## Data on crystals of four elements: effective hole mass, density, minimum direct gap and formation energy

This table collects calculated effective hole mass, density, minimum direct gap and formation energy for 10 crystals of four elements, obtained with PBE as implemented in GPAW 26.7.0.

\begin{tabular}{lrrrrr}
\hline
crystal & structure & hole mass (mₑ) & density (g/cm³) & minimum direct gap (eV) & formation energy (eV/atom) \\
\hline
NaSnBr2Cl & P4/mmm & 0.056 & 2.972 & 0.466 & -1.08 \\
AlGaInAs3 & Imm2 & 0.063 & 4.729 & 0.297 & -0.34 \\
Al3Ga2InSb6 & C2 & 0.073 & 4.773 & 0.381 & -0.16 \\
AlIn2AsP2 & I-4m2 & 0.146 & 4.310 & 0.736 & -0.35 \\
ZnHg2Pb3Te6 & P3m1 & 0.222 & 6.362 & 0.326 & -0.23 \\
MgPb2SeS2 & Imm2 & 0.344 & 6.400 & 1.114 & -0.77 \\
ScPb2BiO6 & Imm2 & 0.952 & 8.419 & 1.619 & -1.60 \\
Li2Ag2BrCl3 & Pmm2 & 0.989 & 4.149 & 2.459 & -1.09 \\
Ba2TiPbO6 & Fm-3m & 1.163 & 7.139 & 1.438 & -2.36 \\
Hf2GeSnO8 & Cmm2 & 1.897 & 7.799 & 2.287 & -2.47 \\
\hline
\end{tabular}

Crystals with a larger minimum direct gap mostly have a lower formation energy. This does not hold for Al3Ga2InSb6 and AlGaInAs3. The minimum direct gap of Al3Ga2InSb6 is larger (0.381 eV against 0.297 eV), while its formation energy is higher (-0.16 eV/atom against -0.34 eV/atom).

Volumes from PBE tend to be slightly larger than measured ones, which makes the densities slightly too low. A calculated result does not mean that a crystal can be made. Some entries here exist only on paper.